### A table of band gap, minimum optical phonon frequency, volume per atom and maximum zone-centre phonon frequency without LO shift for crystals of space group P6_3/mmc that contain sulfur

For 9 crystals of space group P6_3/mmc that contain sulfur, the band gap, minimum optical phonon frequency, volume per atom and maximum zone-centre phonon frequency without LO shift were calculated with PBEsol. The calculations were done in Quantum ESPRESSO. The table shows the results.

```
crystal  band gap (eV)  min. optical phonon at Γ (cm⁻¹)  volume per atom (Å³)  max. phonon at Γ, no LO shift (cm⁻¹)
Sc2SO2           1.939                            101.1                13.219                                 606.6
NaS              1.183                             64.1                21.741                                 441.3
KNbS2            0.831                             52.7                19.451                                 415.4
LiAuS            0.000                            -40.0                17.505                                 235.1
K2S              2.220                             39.3                27.374                                 211.3
BaS              2.346                             62.9                38.545                                 184.9
NaAuS            0.000                             33.0                20.603                                 176.5
Rb2S             2.057                             25.2                31.622                                 172.0
Cs2S             2.218                             21.6                36.002                                 152.7
```

The crystals K2S 2.220 eV, Rb2S 2.057 eV, Cs2S 2.218 eV differ in only one element. The band gap does not follow a simple trend down the group. In most cases, a larger band gap goes with a larger volume per atom. One exception can be seen when Sc2SO2 is compared with NaAuS. Sc2SO2 has the larger band gap, 1.939 eV against 0.000 eV. But its volume per atom is smaller, 13.219 Å³ against 20.603 Å³.

We wrote imaginary phonon frequencies as negative numbers in the table. Any negative value therefore shows an instability. The structure is then not stable in this form.